The mean nearest-neighbour distance, band gap and density of crystals that contain sulfur

The mean nearest-neighbour distance, band gap and density of 10 crystals that contain sulfur are shown below. They were computed with VASP at the SCAN level. Unlike the other values, the mean atomic mass follows directly from the formula.

| crystal | structure | mean atomic mass (u) | mean nearest-neighbour distance (Å) | band gap (eV) | density (g/cm³) |
|---|---|---|---|---|---|
| BeSO4 | I-4 | 17.51 | 1.489 | 7.886 | 2.523 |
| MgS | wurtzite | 28.18 | 2.442 | 4.185 | 2.086 |
| MgZnS2 | P-4m2 | 38.45 | 2.366 | 3.232 | 3.057 |
| Mg4Se3S | P-6m2 | 45.77 | 2.562 | 2.861 | 3.233 |
| KCu4S3 | P4/mmm | 48.68 | 2.432 | 0.000 | 4.735 |
| MgZnSeS | R3m | 50.18 | 2.386 | 2.503 | 3.701 |
| Zn4Se3S | P-6m2 | 66.31 | 2.362 | 0.993 | 4.850 |
| ZrSeS | Imma | 67.42 | 2.611 | 0.345 | 4.469 |
| HfTiSO | P3m1 | 68.60 | 2.331 | 0.000 | 8.657 |
| ZrHfSO | P3m1 | 79.44 | 2.423 | 0.000 | 9.084 |

Knowing the band gap of a crystal in this table says little about its mean nearest-neighbour distance. The mean nearest-neighbour distance of ZrSeS is 2.611 Å. This is the largest value in the table. The mean nearest-neighbour distance of BeSO4 is the smallest, at 1.489 Å.